Calculated values of band gap, ionisation energy and surface energy for 15 films with (010) faces follow. All runs used r2SCAN in GPAW.

| crystal | crystal structure | film | band gap (eV) | ionisation energy (eV) | surface energy (J/m²) |
|---|---|---|---|---|---|
| Ge2BiSbTe5(010) | Cm | 6.1 Å | 1.038 | 4.72 | 0.1 |
| PbSnS2(010) | Amm2 | 4.1 Å | 1.702 | 5.28 | 0.2 |
| Al2InSb2As(010) | Cm | 6.6 Å | 0.451 | 5.14 | 0.6 |
| Ta2O5(010) | Pmmn | 6.5 Å | 2.389 | 5.88 | 0.9 |
| Al2InSb3(010) | Imm2 | 13.5 Å | 0.893 | 4.96 | 0.6 |
| HgP4(010) | P2_1/c | 13.0 Å | 0.686 | 5.07 | 0.7 |
| SiGeO4(010) | Pc | 21.2 Å | 3.613 | 8.35 | 1.7 |
| ZrHfO4(010) | Pc | 10.1 Å | 3.926 | 7.34 | 2.0 |
| GaAlAs2(010) | Cm | 4.0 Å | 2.225 | 5.88 | 0.6 |
| NbVO5(010) | Cm | 5.6 Å | 2.029 | 6.84 | 0.6 |
| BiSI(010) | Pnma | 8.3 Å | 2.408 | 6.30 | 0.3 |
| In3SbAsP(010) | Imm2 | 6.6 Å | 0.432 | 4.89 | 0.6 |
| AlIn2SbAs2(010) | Imm2 | 6.4 Å | 0.236 | 4.87 | 0.6 |
| HfSiO4(010) | Cmmm | 9.8 Å | 1.698 | 7.03 | 1.6 |
| MgCd2S3(010) | Imm2 | 18.4 Å | 2.352 | 6.53 | 0.5 |

Crystals with a higher ionisation energy mostly have a larger band gap. HfSiO4(010) runs against this: its ionisation energy is higher than that of Ta2O5(010) (7.03 eV against 5.88 eV), but its band gap is smaller (1.698 eV against 2.389 eV). Likewise, Al2InSb2As(010) has a higher ionisation energy than Ge2BiSbTe5(010) (5.14 eV against 4.72 eV), while its band gap is smaller: 0.451 eV against 1.038 eV.